Calculations with PET-OMat-S in UPET gave the volume per atom, elastic constant C12 and longitudinal speed of sound of 13 crystals of space group I-4 that contain selenium. The table shows the results. The mean atomic mass is not a calculated result. It follows from the formula.

```
crystal      volume per atom (Å³)  C12 (GPa)  longitudinal speed of sound (km/s)  mean atomic mass (u)
Al4SeC2S                    16.12         69                                 7.9                    30
ZnCu2SiSe4                  21.80         49                                 4.5                    67
ScGaCu2Se4                  23.63         52                                 4.1                    70
VGaCu2Se4                   22.49         53                                 4.1                    70
LiCdAgSiSe4                 25.46         36                                 3.6                    71
ZnCu2GeSe4                  22.54         50                                 4.3                    73
ZnAg2SiSe4                  24.91         45                                 3.8                    78
CdCuAgSiSe4                 24.66         48                                 3.9                    78
MgZnCd2Se4                  27.45         39                                 3.9                    79
MnCuAgSnSe4                 25.78         46                                 3.6                    83
Ga2HgSe4                    27.22         21                                 3.1                    94
NaLaW2Se8                   28.81         23                                 2.7                    97
GaCuHg2Se4                  26.36         43                                 3.4                   106
```

In most cases, a higher elastic constant C12 comes with a smaller volume per atom. ScGaCu2Se4 and ZnCu2SiSe4 break the pattern. The elastic constant C12 is 52 GPa for ScGaCu2Se4 and 49 GPa for ZnCu2SiSe4. The volume per atom is 23.63 Å³ for ScGaCu2Se4 and 21.80 Å³ for ZnCu2SiSe4, so that of ScGaCu2Se4 is larger.

Calculations of this kind cannot tell whether each crystal can be made. Some of them are known only on paper.